The elastic constant C12, maximum zone-centre phonon frequency without LO shift, Young's modulus and elastic constant C13 of crystals of space group P3m1

For 10 crystals of space group P3m1, the table gives the elastic constant C12, maximum zone-centre phonon frequency without LO shift, Young's modulus and elastic constant C13. The values come from calculations with PBEsol, carried out in GPAW 26.7.0.

```
crystal     C12 (GPa)  max. phonon at Γ, no LO shift (cm⁻¹)  Young's modulus (GPa)  C13 (GPa)
Mg4TeSe3        37.50                                   316                   36.2       32.9
LuZnAgP2        63.66                                   307                  116.8       62.0
ZnPbAsP         49.59                                   285                   58.1       27.3
Ga2InSbAs2      38.27                                   252                   79.7       31.9
CaPb2SbP        25.54                                   239                   43.3       18.5
Cd2HgTeS2       42.31                                   279                   40.4       37.6
Si2SnC3         91.96                                   866                  323.1       65.9
TaSiC2         126.85                                   727                  257.3      118.8
Ge2PbC3         75.49                                   756                  253.8       59.2
GaIn2Sb3        30.56                                   207                   59.6       26.6
```

On the whole, the crystals with the higher elastic constant C12 are also those with the higher Young's modulus. The tendency does not hold for Cd2HgTeS2 and GaIn2Sb3. Although the elastic constant C12 is higher for Cd2HgTeS2, at 42.31 GPa compared with 30.56 GPa, its Young's modulus of 40.4 GPa is lower than the 59.6 GPa of GaIn2Sb3. The tendency also fails for Mg4TeSe3 and CaPb2SbP. The elastic constant C12 is higher for Mg4TeSe3 (37.50 GPa) than for CaPb2SbP (25.54 GPa). The Young's modulus, by contrast, is lower for Mg4TeSe3 (36.2 GPa) than for CaPb2SbP (43.3 GPa).